The table below lists the c-axis product of resistivity and mean free path, c-axis Drude plasma energy, longitudinal speed of sound and bulk modulus of 9 crystals that contain molybdenum. All values were calculated with PBEsol in Quantum ESPRESSO 7.5.

```json
[
  {"crystal": "AgMo3 (P4/mmm)", "c-axis product of resistivity and mean free path (×10⁻¹⁶ Ω m²)": 14.67, "c-axis Drude plasma energy (eV)": 3.607, "longitudinal speed of sound (km/s)": 5.3, "bulk modulus (GPa)": 210.21},
  {"crystal": "TiMo2 (CdI2 type)", "c-axis product of resistivity and mean free path (×10⁻¹⁶ Ω m²)": 6.67, "c-axis Drude plasma energy (eV)": 6.347, "longitudinal speed of sound (km/s)": 6.0, "bulk modulus (GPa)": 216.35},
  {"crystal": "HfMoN (P3m1)", "c-axis product of resistivity and mean free path (×10⁻¹⁶ Ω m²)": 14.43, "c-axis Drude plasma energy (eV)": 4.793, "longitudinal speed of sound (km/s)": 5.9, "bulk modulus (GPa)": 241.72},
  {"crystal": "TiMoN (P3m1)", "c-axis product of resistivity and mean free path (×10⁻¹⁶ Ω m²)": 10.68, "c-axis Drude plasma energy (eV)": 5.121, "longitudinal speed of sound (km/s)": 7.6, "bulk modulus (GPa)": 247.55},
  {"crystal": "TaMo2 (CdI2 type)", "c-axis product of resistivity and mean free path (×10⁻¹⁶ Ω m²)": 6.92, "c-axis Drude plasma energy (eV)": 7.918, "longitudinal speed of sound (km/s)": 5.6, "bulk modulus (GPa)": 256.43},
  {"crystal": "NiMo (P4/mmm)", "c-axis product of resistivity and mean free path (×10⁻¹⁶ Ω m²)": 7.12, "c-axis Drude plasma energy (eV)": 5.923, "longitudinal speed of sound (km/s)": 6.3, "bulk modulus (GPa)": 262.37},
  {"crystal": "TaMoN (P3m1)", "c-axis product of resistivity and mean free path (×10⁻¹⁶ Ω m²)": 5.91, "c-axis Drude plasma energy (eV)": 7.247, "longitudinal speed of sound (km/s)": 5.8, "bulk modulus (GPa)": 285.54},
  {"crystal": "W2Mo (I4/mmm)", "c-axis product of resistivity and mean free path (×10⁻¹⁶ Ω m²)": 7.21, "c-axis Drude plasma energy (eV)": 7.883, "longitudinal speed of sound (km/s)": 5.5, "bulk modulus (GPa)": 311.66},
  {"crystal": "MoB2 (P6/mmm)", "c-axis product of resistivity and mean free path (×10⁻¹⁶ Ω m²)": 4.58, "c-axis Drude plasma energy (eV)": 8.977, "longitudinal speed of sound (km/s)": 8.5, "bulk modulus (GPa)": 321.25}
]
```

The bulk modulus and the c-axis Drude plasma energy vary largely in the same direction: a higher bulk modulus usually coincides with a higher c-axis Drude plasma energy. TiMoN and TiMo2 do not follow the tendency. The bulk modulus is 247.55 GPa for TiMoN and 216.35 GPa for TiMo2, so higher for TiMoN, while the c-axis Drude plasma energy of TiMoN (5.121 eV) is lower than that of TiMo2 (6.347 eV). The values of the bulk modulus span the interval between 210.21 GPa, found for AgMo3, and 321.25 GPa, found for MoB2.